Calculated density, mean nearest-neighbour distance and minimum optical phonon frequency of crystals that contain tantalum

I ran SevenNet-0 calculations in SevenNet for 11 crystals that contain tantalum, and the table gives the resulting density, mean nearest-neighbour distance and minimum optical phonon frequency.

| crystal | structure | density (g/cm³) | mean nearest-neighbour distance (Å) | min. optical phonon at Γ (cm⁻¹) |
|---|---|---|---|---|
| Ta2CO | P-6m2 | 14.349 | 2.2336 | −268.23 |
| Ta3Cu2 | I4/mmm | 13.931 | 2.7107 | 69.52 |
| Hf2Ti3TaN6 | Cm | 10.026 | 2.1565 | 73.40 |
| TaCo6Ge6 | P6/mmm | 9.487 | 2.4550 | −62.55 |
| LuTaO4 | P2_1/c | 9.286 | 1.9892 | 45.63 |
| TiTaSn2O6 | Fm-3m | 7.200 | 2.1715 | −134.16 |
| ScTaO4 | Pc | 7.166 | 2.0039 | 105.69 |
| TaNb3O8 | Pmmm | 6.679 | 2.0266 | 51.89 |
| YScTa2O8 | Cm | 6.435 | 1.9861 | 70.67 |
| Ca3Ta2O8 | R-3m | 5.171 | 1.9656 | −78.89 |
| Na2TaNbO6 | Amm2 | 4.007 | 1.9772 | 28.74 |

There is a general tendency for the mean nearest-neighbour distance to be larger in crystals whose density is higher, with some departures. Compare LuTaO4 with TaNb3O8. The density is 9.286 g/cm³ for LuTaO4 and 6.679 g/cm³ for TaNb3O8, so it is higher for LuTaO4, yet the mean nearest-neighbour distance of LuTaO4, 1.9892 Å, is smaller than the 2.0266 Å of TaNb3O8. Of the crystals listed, Ta3Cu2 has the largest mean nearest-neighbour distance, at 2.7107 Å, while Ca3Ta2O8 has the smallest, at 1.9656 Å.

For clarity, a negative value in the frequency column should be read as an imaginary frequency, which means the structure is not stable as given. It should be kept in mind that such calculations do not show whether every one of these crystals can be made. Some are known only as hypothetical structures.